Overview of the calculated band gaps of crystals of space group I-42m

Listed below are the band gaps of 13 crystals of space group I-42m, as calculated with HSE06 in the unnamed code. Prior to these calculations, the structures were relaxed with PBEsol. No calculation is required for the mean atomic mass, which is determined by the formula.

```
crystal,mean atomic mass (u),band gap (eV)
LuScAl2O6,37,4.77
Al3GaSe4,58,0.00
KLaHf2O6,63,5.74
Zr2HfTiO8,45,5.18
LaYAl2O6,38,5.20
ScAl2BiO6,40,3.82
Al3GaTe4,83,0.00
Al3GaS4,35,0.00
CdCu2SnSe4,84,0.59
Tl2HgSiTe4,143,0.67
SrAl2SnO6,36,2.35
LaLuAl2O6,46,5.40
ZnCu2GeSe4,73,0.79
```

A clear correlation between mean atomic mass and band gap is not found in the present data. A mean band gap of 4.64 eV is obtained for the 7 crystals that contain oxygen, and one of 0.34 eV for the rest.